Density of states near the Fermi level and distance to the site's neighbours calculated for niobium-doped crystals

This memo collects calculated density of states near the Fermi level and distance to the site's neighbours for 12 niobium-doped crystals. The calculations were run with PBEsol in VASP 6.6.1.

\begin{tabular}{lrrrr}
\hline
crystal & crystal structure & defect & DOS within 0.4 eV of the Fermi level (states/eV per atom) & mean distance to neighbours (Å) \\
\hline
TaN & P-62m & Nb-doped, cell of 36 atoms & 0.1 & 2.0456 \\
Zr3HfC4 & Pm-3m & Nb-doped, cell of 32 atoms & 0.2 & 2.2877 \\
HfTaC2 & R-3m & Nb-doped, cell of 28 atoms & 0.3 & 2.2421 \\
Zr3HfN4 & Pm-3m & Nb-doped, cell of 32 atoms & 0.3 & 2.3053 \\
ZrWC2 & R-3m & Nb-doped, cell of 28 atoms & 0.3 & 2.2581 \\
Zr2HfN3 & P-3m1 & Nb-doped, cell of 24 atoms & 0.3 & 2.2715 \\
Ta4CN & P-3m1 & Nb-doped, cell of 24 atoms & 0.4 & 2.1810 \\
TiVCN & R3m & Nb-doped, cell of 28 atoms & 0.4 & 2.1432 \\
Ti2TaAl5 & P4/mmm & Nb-doped, cell of 32 atoms & 0.5 & 2.8119 \\
ScRu & CsCl type & Nb-doped, cell of 32 atoms & 0.8 & 2.6778 \\
ScNi2 & cubic Laves & Nb-doped, cell of 24 atoms & 0.9 & 2.8252 \\
Ta & bcc & Nb-doped, cell of 32 atoms & 1.3 & 2.8334 \\
\hline
\end{tabular}

- The largest distance to the site's neighbours in the table belongs to Nb-doped Ta (2.8334 Å), and the smallest belongs to Nb-doped TaN (2.0456 Å).
- In most cases, a higher density of states near the Fermi level goes together with a larger distance to the site's neighbours.
- Comparing Nb-doped TiVCN with Nb-doped Zr3HfC4 shows an exception. The density of states near the Fermi level of Nb-doped TiVCN is higher (0.4 states/eV per atom against 0.2 states/eV per atom), while its distance to the site's neighbours is smaller (2.1432 Å against 2.2877 Å).